Results for crystals of two elements: minimum direct gap, maximum zone-centre phonon frequency without LO shift, minimum optical phonon frequency and volume per atom

Calculated minimum direct gap, maximum zone-centre phonon frequency without LO shift, minimum optical phonon frequency and volume per atom for 6 crystals of two elements are given in the table. The calculations used rev-vdW-DF2 as implemented in VASP.

| crystal | structure | minimum direct gap (eV) | max. phonon at Γ, no LO shift (cm⁻¹) | min. optical phonon at Γ (cm⁻¹) | volume per atom (Å³) |
|---|---|---|---|---|---|
| Bi2S3 | R-3m | 0.57 | 258.1 | 42 | 26.1 |
| Li2S | antifluorite | 4.25 | 382.3 | 331 | 15.4 |
| AsP5 | Cm | 0.32 | 453.4 | 87 | 20.0 |
| LiBr | I4/mmm | 4.67 | 257.9 | 65 | 24.2 |
| LiCl | I4/mmm | 5.70 | 273.8 | 102 | 19.8 |
| PI3 | P6_3 | 1.82 | 282.1 | 33 | 38.4 |

Li2S shows the smallest volume per atom (15.4 Å³), and PI3 the largest (38.4 Å³). The volume per atom and the minimum optical phonon frequency rank the crystals in strictly opposite order. Averaged over the 3 crystals that contain lithium, the volume per atom is 19.8 Å³. For the rest of the table the mean is 28.2 Å³.